# Calculated degree of spin polarisation near the Fermi level, lattice parameter b and lattice parameter a of crystals of space group P2/m

Calculations with rVV10 in the unnamed plane-wave code gave the degree of spin polarisation near the Fermi level, lattice parameter b and lattice parameter a shown here. The set covers 7 crystals of space group P2/m.

| crystal | degree of spin polarisation (%) | b (Å) | a (Å) |
|---|---|---|---|
| ZrMoSe4 | 1 | 3.5921 | 6.217 |
| HfMoTe2Se2 | 9 | 3.6767 | 6.381 |
| FePtH4O4 | 19 | 3.3878 | 4.340 |
| VSnTe4 | 30 | 3.8710 | 6.233 |
| VSnAs2Cl2 | 41 | 3.3079 | 5.617 |
| CrPtS4 | 42 | 3.5494 | 5.103 |
| TiVTe4 | 55 | 3.7669 | 6.579 |

The degree of spin polarisation near the Fermi level spans from 1 % for ZrMoSe4 to 55 % for TiVTe4. Plotted against the lattice parameter a, the degree of spin polarisation near the Fermi level shows no clear pattern. The lattice parameter a hardly separates ZrMoSe4 (6.217 Å) from VSnTe4 (6.233 Å). The degree of spin polarisation near the Fermi level does, at 1 % and 30 %.